# Density of states near the Fermi level, distance to the site's neighbours, maximum atomic spin moment and change in volume per atom across a set of point defects in crystals that contain nickel

The table below lists the density of states near the Fermi level, distance to the site's neighbours, maximum atomic spin moment and change in volume per atom of 8 point defects in crystals that contain nickel, which I calculated with r2SCAN in VASP 6.6.1.

\begin{tabular}{lrrrrrr}
\hline
crystal & crystal structure & defect & DOS within 0.4 eV of the Fermi level (states/eV per atom) & mean distance to neighbours (Å) & max. spin moment of an atom (μB) & change in volume (\%) \\
\hline
NiCu9 & P-6m2 & 3.7\% Ag & 0.41 & 2.5853 & 0.37 & 1.888 \\
CoNi3B2 & Fmm2 & 25\% Fe & 0.68 & 2.4621 & 2.67 & 0.630 \\
ScNi2 & cubic Laves & Fe-doped, cell of 24 atoms & 0.73 & 2.4012 & 2.73 & 0.917 \\
AlNi & P3m1 & 8.33\% Fe & 0.55 & 2.6081 & 3.08 & 0.762 \\
FeNi3 & I4/mmm & 20\% Cu & 0.82 & 2.4883 & 3.08 & -0.195 \\
Fe6CoNi2Pd & P4mm & 8.33\% Ga & 0.64 & 2.6950 & 3.13 & 0.557 \\
FeNiPdPt & Pmmm & 25\% Co & 0.58 & 2.6064 & 3.37 & -2.160 \\
MnNi3 & Cu3Au type & Pt-doped, cell of 32 atoms & 0.67 & 2.5704 & 3.65 & 1.632 \\
\hline
\end{tabular}

The distance to the site's neighbours and the density of states near the Fermi level tended to move in opposite directions: where the distance to the site's neighbours was larger, the density of states near the Fermi level was mostly lower. This did not hold for Fe6CoNi2Pd with 8.33% Ga compared with NiCu9 with 3.7% Ag. With a larger distance to the site's neighbours of 2.6950 Å against 2.5853 Å, Fe6CoNi2Pd with 8.33% Ga still had a higher density of states near the Fermi level, 0.64 states/eV per atom against 0.41 states/eV per atom. Fe6CoNi2Pd with 8.33% Ga had the largest distance to the site's neighbours in the table (2.6950 Å), and Fe-doped ScNi2 had the smallest distance to the site's neighbours (2.4012 Å).